# Table of formation energy, volume per atom and density for crystals that contain arsenic

Calculations with PBEsol in VASP yield the formation energy, volume per atom and density of 12 crystals that contain arsenic, which the table collects.

| crystal | structure | formation energy (eV/atom) | volume per atom (Å³) | density (g/cm³) |
|---|---|---|---|---|
| Ru3OsAs8 | C2/m | -0.38 | 16.651 | 9.082 |
| SrSn2As2 | R-3m | -0.56 | 27.127 | 5.814 |
| Ca2Y2As2C | P-6m2 | -0.63 | 25.180 | 3.955 |
| Cd2Si2Sb3As | C2 | 0.06 | 28.231 | 5.303 |
| Ga3As2N | Cmc2_1 | -0.30 | 18.051 | 5.719 |
| LaNi2As2 | I4/mmm | -0.89 | 16.742 | 8.056 |
| AlB3AsN3 | P3m1 | -0.84 | 8.778 | 4.170 |
| GaIn2SbAsP | Pm | -0.12 | 27.412 | 5.321 |
| Al2Ga2Sb3As | P-4m2 | -0.14 | 27.454 | 4.790 |
| Ag2AuAsCl6 | Fm-3m | -0.14 | 24.308 | 4.784 |
| NaAs3H2O9 | P-1 | -1.32 | 11.719 | 3.720 |
| Ta3As2P | Cmcm | -0.65 | 16.472 | 12.159 |

- The volume per atom ranges from 8.778 Å³ for AlB3AsN3 to 28.231 Å³ for Cd2Si2Sb3As.
- As a tendency, the formation energy is higher in those crystals whose volume per atom is larger.
- SrSn2As2 and Ga3As2N go against this tendency: SrSn2As2 has the larger volume per atom of the two (27.127 Å³ against 18.051 Å³), yet its formation energy, -0.56 eV/atom, is lower than that of Ga3As2N, -0.30 eV/atom.
- A mean volume per atom of 27.699 Å³ is found for the 3 crystals that contain antimony, compared with 18.336 Å³ for the rest.